Crystals that contain arsenic: calculated bulk modulus, longitudinal speed of sound, transverse speed of sound and estimated Vickers hardness

The bulk modulus, longitudinal speed of sound, transverse speed of sound and estimated Vickers hardness of 8 crystals that contain arsenic were calculated with PBEsol, using VASP, and are collected in the table.

| crystal | bulk modulus (GPa) | longitudinal speed of sound (km/s) | transverse speed of sound (km/s) | estimated Vickers hardness (GPa) |
|---|---|---|---|---|
| B3AsP2 (Imm2) | 159.7 | 9.7 | 6.260 | 23 |
| B3AsP2 (Pmm2) | 159.6 | 9.7 | 6.254 | 23 |
| Al2SbAs (Pmn2_1) | 61.6 | 5.1 | 2.885 | 5 |
| Al2InAs3 (P3m1) | 66.0 | 5.0 | 2.785 | 5 |
| AlGa2SbAs2 (Imm2) | 62.8 | 4.8 | 2.736 | 6 |
| Al2GaSb2As (Imm2) | 57.8 | 4.7 | 2.656 | 5 |
| Ga3In2As4P (I-4m2) | 65.4 | 4.7 | 2.626 | 5 |
| Ga2InSbAs2 (Imm2) | 57.5 | 4.2 | 2.390 | 5 |

In most cases, the longitudinal speed of sound is higher where the transverse speed of sound is higher. Averaged over the 3 crystals that contain phosphorus, the longitudinal speed of sound is 8.0 km/s. For the remaining crystals, the mean is 4.8 km/s.